The band gaps shown here for 10 crystals that contain mercury were obtained by calculation, with G0W0@PBE as the method and ABINIT 10.8.3 as the program. Before these calculations, the structures had been relaxed with a different method, PBE+D3(BJ). The mean atomic mass is not a calculated result. It follows directly from the formula.

```
crystal    structure  mean atomic mass (u)  band gap (eV)
ZnHg2Se3          C2                   117            1.3
HgICl          P-4m2                   121            1.5
Hg3SeS2           C2                   124            1.6
HgIBr          P-4m2                   136            1.7
HgS           P3_221                   116            2.0
HgO           P3_221                   108            2.2
CdHgI2Br2      P-4m2                   121            2.4
TiHgCl2O2       Pmm2                    59            2.9
CdHgBr4        P-4m2                   105            3.1
MgHgCl4        P-4m2                    61            4.3
```

If we compare the band gap with the mean atomic mass, the one generally rises as the other falls, though not in every case. The tendency does not always hold. For HgIBr the band gap is 1.7 eV, for ZnHg2Se3 it is 1.3 eV. The mean atomic mass of HgIBr is 136 u, which is higher than the 117 u of ZnHg2Se3.